The table below collects the density of states near the Fermi level and lattice parameter c of 7 crystals of space group Fmmm that contain silicon, all of which were calculated at the HSE06 level with the unnamed code.

| crystal | DOS within 0.2 eV of the Fermi level (states/eV per atom) | c (Å) |
|---|---|---|
| ZrTaSi | 0.437 | 9.1435 |
| HfTaSi | 0.450 | 9.0933 |
| ZrMoSi | 0.517 | 9.0252 |
| HfMoSi | 0.519 | 8.9726 |
| TaMoSi | 0.602 | 8.5806 |
| TiMoSi | 0.609 | 8.5418 |
| NbMoSi | 0.641 | 8.5823 |

The density of states near the Fermi level spans the range from 0.437 states/eV per atom for ZrTaSi to 0.641 states/eV per atom for NbMoSi. Taken together, the entries show the density of states near the Fermi level falling as the lattice parameter c grows in most cases, so that a larger lattice parameter c mostly goes with a lower density of states near the Fermi level.

One pair that goes against it is NbMoSi and TaMoSi. Although NbMoSi has the larger lattice parameter c, 8.5823 Å compared with 8.5806 Å, its density of states near the Fermi level of 0.641 states/eV per atom is higher than the 0.602 states/eV per atom of TaMoSi. No monotonic trend in the density of states near the Fermi level appears along TiMoSi 0.609 states/eV per atom, ZrMoSi 0.517 states/eV per atom, HfMoSi 0.519 states/eV per atom, a series in which only one element moves down its group. A mean density of states near the Fermi level of 0.496 states/eV per atom is found for the 3 crystals that contain tantalum, whereas the others reach an average of 0.572 states/eV per atom.